Computed volume per atom, density and density of states near the Fermi level of crystals that contain silicon

Tabulated are calculated volume per atom, density and density of states near the Fermi level (PBEsol, the unnamed code) for 10 crystals that contain silicon.

```json
[
  {"crystal": "Al3Co4Si", "structure": "R3", "volume per atom (Å³)": 11.4, "density (g/cm³)": 6.272, "DOS within 0.2 eV of the Fermi level (states/eV per atom)": 0.83},
  {"crystal": "Ti3VSi3Ge", "structure": "Pm", "volume per atom (Å³)": 14.2, "density (g/cm³)": 5.150, "DOS within 0.2 eV of the Fermi level (states/eV per atom)": 0.63},
  {"crystal": "Co2Pd4Si3", "structure": "Amm2", "volume per atom (Å³)": 12.8, "density (g/cm³)": 9.037, "DOS within 0.2 eV of the Fermi level (states/eV per atom)": 0.60},
  {"crystal": "Ti2IrSi2", "structure": "P4/mbm", "volume per atom (Å³)": 14.4, "density (g/cm³)": 7.952, "DOS within 0.2 eV of the Fermi level (states/eV per atom)": 0.52},
  {"crystal": "CoNiPtSi3", "structure": "R3m", "volume per atom (Å³)": 13.4, "density (g/cm³)": 8.199, "DOS within 0.2 eV of the Fermi level (states/eV per atom)": 0.52},
  {"crystal": "TiCoNiSi6", "structure": "Imm2", "volume per atom (Å³)": 13.7, "density (g/cm³)": 4.514, "DOS within 0.2 eV of the Fermi level (states/eV per atom)": 0.47},
  {"crystal": "ZrMoSiC", "structure": "R3m", "volume per atom (Å³)": 14.2, "density (g/cm³)": 6.645, "DOS within 0.2 eV of the Fermi level (states/eV per atom)": 0.43},
  {"crystal": "TaSi2SnC2", "structure": "Imm2", "volume per atom (Å³)": 14.5, "density (g/cm³)": 7.251, "DOS within 0.2 eV of the Fermi level (states/eV per atom)": 0.40},
  {"crystal": "NiPdSi4", "structure": "R-3m", "volume per atom (Å³)": 14.5, "density (g/cm³)": 5.305, "DOS within 0.2 eV of the Fermi level (states/eV per atom)": 0.34},
  {"crystal": "HfSi2", "structure": "Fddd", "volume per atom (Å³)": 15.7, "density (g/cm³)": 8.261, "DOS within 0.2 eV of the Fermi level (states/eV per atom)": 0.30}
]
```

Al3Co4Si has the highest density of states near the Fermi level (0.83 states/eV per atom), HfSi2 the lowest (0.30 states/eV per atom). Where the density of states near the Fermi level is higher, the volume per atom is usually smaller.

Compared with CoNiPtSi3, Ti3VSi3Ge has a higher density of states near the Fermi level, 0.63 states/eV per atom against 0.52 states/eV per atom, but a larger volume per atom, 14.2 Å³ against 13.4 Å³. The mean density of states near the Fermi level is 0.60 states/eV per atom for the 4 crystals that contain cobalt and 0.44 states/eV per atom for all others.